**Calculated values of density of states near the Fermi level, distance to the site's neighbours, substitution energy and change in volume per atom: point defects in crystals that contain indium**

The following values of density of states near the Fermi level, distance to the site's neighbours, substitution energy and change in volume per atom for 6 point defects in crystals that contain indium are calculated, not measured. The calculations used PBEsol as implemented in the unnamed plane-wave code.

\begin{tabular}{lrrrrrr}
\hline
crystal & crystal structure & defect & DOS within 0.4 eV of the Fermi level (states/eV per atom) & mean distance to neighbours (Å) & substitution energy (eV) & change in volume (\%) \\
\hline
Ga2In2AsN3 & R3m & Pb-doped, cell of 32 atoms & 0.13 & 2.2863 & 1.96 & 1.51 \\
GaInSb2 & R3m & Cd-doped, cell of 32 atoms & 0.15 & 2.7402 & 0.35 & -0.49 \\
In3Ni2 & P-3m1 & Au-doped, cell of 30 atoms & 0.33 & 2.8368 & 0.23 & 2.05 \\
In & I4/mmm & Hg-doped, cell of 32 atoms & 0.42 & 3.2852 & -0.05 & -0.31 \\
InP & rock salt & S-doped, cell of 32 atoms & 0.47 & 2.7614 & -1.41 & 0.20 \\
AlInIr6 & P4/mmm & Pd-doped, cell of 32 atoms & 0.95 & 2.7911 & -0.63 & 0.08 \\
\hline
\end{tabular}

As a rule, though not always, a higher substitution energy comes with a lower density of states near the Fermi level. Pd-doped AlInIr6 does not follow this pattern: its substitution energy is higher than that of S-doped InP (-0.63 eV against -1.41 eV), yet its density of states near the Fermi level is higher (0.95 states/eV per atom against 0.47 states/eV per atom). The density of states near the Fermi level is highest for Pd-doped AlInIr6, at 0.95 states/eV per atom, and lowest for Pb-doped Ga2In2AsN3, at 0.13 states/eV per atom.